The mean nearest-neighbour distance and minimum direct gap of 18 crystals that contain aluminium were obtained from LDA calculations run in the unnamed code, and the results are tabulated here. The mean atomic mass was taken from the formula and was not calculated.

| crystal | structure | mean nearest-neighbour distance (Å) | minimum direct gap (eV) | mean atomic mass (u) |
|---|---|---|---|---|
| AlB5N6 | P-6m2 | 1.51 | 2.5 | 14 |
| AlB2N3 | Fmm2 | 1.50 | 3.5 | 15 |
| ScAlN2 | P3m1 | 1.92 | 3.3 | 25 |
| YAl3O6 | R3 | 1.89 | 5.2 | 27 |
| Sc3AlN4 | Pm-3m | 2.18 | 0.2 | 27 |
| AlP | zinc blende | 2.35 | 3.2 | 29 |
| MgAl2SnO6 | R32 | 1.89 | 1.7 | 29 |
| Al2S3 | R-3 | 2.36 | 2.3 | 30 |
| BaZrAl2O6 | R32 | 1.97 | 3.1 | 38 |
| AlInO3 | R3c | 1.92 | 2.6 | 38 |
| AlCuS2 | P6_3/mmc | 2.17 | 1.4 | 39 |
| Al3As2P | P3m1 | 2.39 | 2.2 | 44 |
| TaAlO4 | Pc | 1.85 | 3.3 | 45 |
| AlInP2 | R3m | 2.40 | 1.4 | 51 |
| AlInP2 | P-4m2 | 2.40 | 1.7 | 51 |
| AlAs | zinc blende | 2.44 | 2.0 | 51 |
| AlGa3SbP3 | Pmm2 | 2.39 | 0.7 | 56 |
| GaAlSb2 | P-4m2 | 2.63 | 0.5 | 85 |

The mean nearest-neighbour distance ranged from 1.50 Å for AlB2N3 to 2.63 Å for GaAlSb2. The mean atomic mass tended to follow the mean nearest-neighbour distance. Crystals whose mean nearest-neighbour distance was larger generally showed a higher mean atomic mass. The tendency did not hold for Sc3AlN4 and TaAlO4. Sc3AlN4 had a mean nearest-neighbour distance of 2.18 Å and a mean atomic mass of 27 u, while TaAlO4 had 1.85 Å and 45 u, so the larger mean nearest-neighbour distance came with the lower mean atomic mass.